Below are the shear modulus, Poisson's ratio, formation energy and maximum zone-centre phonon frequency without LO shift for 8 crystals of space group Cm that contain phosphorus. I obtained every value from SevenNet-0 calculations run in SevenNet 0.13.0.

| crystal | shear modulus (GPa) | Poisson's ratio | formation energy (eV/atom) | max. phonon at Γ, no LO shift (cm⁻¹) |
|---|---|---|---|---|
| AlIn5P6 | 29 | 0.289 | -0.282 | 366.9 |
| Al4As3P | 37 | 0.294 | -0.533 | 383.7 |
| Ga6SbAsP4 | 28 | 0.317 | -0.342 | 334.6 |
| Ga2In2SbP3 | 20 | 0.324 | -0.198 | 315.7 |
| AlGa5Sb5P | 18 | 0.326 | -0.167 | 306.7 |
| Al3Ga2P4N | 35 | 0.326 | -0.531 | 521.7 |
| Ga4InSb4P | 17 | 0.327 | -0.150 | 298.1 |
| In6Sb2AsP3 | 14 | 0.343 | -0.151 | 286.5 |

As far as I can see, the Poisson's ratio tends to run against the shear modulus: where the shear modulus is higher, the Poisson's ratio is usually lower. The trend does not hold for Al3Ga2P4N and Ga6SbAsP4. Although the shear modulus of Al3Ga2P4N is higher (35 GPa compared with 28 GPa), its Poisson's ratio of 0.326 is higher than the 0.317 of Ga6SbAsP4. I find the highest Poisson's ratio for In6Sb2AsP3, at 0.343, and the lowest Poisson's ratio for AlIn5P6, at 0.289.